This table covers 8 films that contain magnesium. For each, it gives the mean nearest-neighbour distance and band gap, calculated with PBEsol in VASP.

| crystal | crystal structure | film | mean nearest-neighbour distance (Å) | band gap (eV) |
|---|---|---|---|---|
| MgPbO2(100) | P4/nmm | 8.0 Å | 2.108 | 1.8 |
| Mg2PCl(11-20) | P-6m2 | 6.7 Å | 2.531 | 1.6 |
| Mg15Cd3Sn2(111) | – | 13 Å, Sn at the surface | 3.093 | 0.0 |
| MgAg9Pb2(111) | – | 7 Å, Pb at the surface | 2.868 | 0.0 |
| Mg3Ru2(001) | P4_132 | 5.2 Å | 2.596 | 0.0 |
| LiMgSb(110) | half-Heusler | 20.1 Å | 2.712 | 0.0 |
| Mg3Bi(111) | Cu3Au type | 15.8 Å | 3.185 | 0.0 |
| Li2MgPb(0001) | P6_3/mmc | 13.0 Å | 2.834 | 0.0 |

For mean nearest-neighbour distance, Mg3Bi(111) stands at the top with 3.185 Å. MgPbO2(100) stands at the bottom with 2.108 Å. Band gap and mean nearest-neighbour distance mostly run in opposite directions. A larger band gap usually comes with a smaller mean nearest-neighbour distance.